### Numerical results for crystals that contain arsenic: densities of states near the Fermi level

Calculations with LAK in VASP gave the densities of states near the Fermi level of 8 crystals that contain arsenic, which the table reports. The geometries had been relaxed with r2SCAN before the present calculations. The column of mean atomic mass is derived from the formula alone.

| crystal | structure | mean atomic mass (u) | DOS within 0.2 eV of the Fermi level (states/eV per atom) |
|---|---|---|---|
| CaPd2As2 | I4/mmm | 80.6 | 0.356 |
| GaInAs2 | R-3m | 83.6 | 0.516 |
| In4AsN3 | Cm | 72.0 | 0.080 |
| SrPd2AsP | I4mm | 81.3 | 0.374 |
| SrZnAl2As | P3m1 | 56.4 | 0.243 |
| Ga4AsN3 | Cm | 49.5 | 0.049 |
| W4MoAs4C | P3m1 | 114.3 | 0.361 |
| SrAl2InAs | P3m1 | 66.3 | 0.339 |

Of all entries, GaInAs2 has the highest density of states near the Fermi level (0.516 states/eV per atom) and Ga4AsN3 the lowest density of states near the Fermi level (0.049 states/eV per atom). In most cases, a higher mean atomic mass goes with a higher density of states near the Fermi level. In4AsN3 and SrZnAl2As depart from this tendency. The mean atomic mass of In4AsN3 is higher (72.0 u against 56.4 u), but its density of states near the Fermi level is lower (0.080 states/eV per atom against 0.243 states/eV per atom).